### Density and volume per atom for a set of crystals of space group Cm

All density and volume per atom values in the following table come from r2SCAN calculations in the unnamed code. The table covers 7 crystals of space group Cm.

```
crystal       density (g/cm³)  volume per atom (Å³)
B2AsN                    4.86                  9.44
TiWO4                    6.59                 12.42
Ni3Pd2Ir3Si8             9.12                 13.55
La3YO6                   6.36                 15.72
La5LuO9                  7.05                 15.91
SiGe3Sn2                 5.14                 26.04
Sn5SbAs6                 6.18                 26.10
```

The highest density in the table belongs to Ni3Pd2Ir3Si8 (9.12 g/cm³), the lowest to B2AsN (4.86 g/cm³). Sorting the table by volume per atom does not bring the density values into any recognizable order. To get the density, I divide the mean atomic mass by the volume per atom. If the mass is in u and the volume in Å³, a factor of 1.6605 converts the result to g/cm³.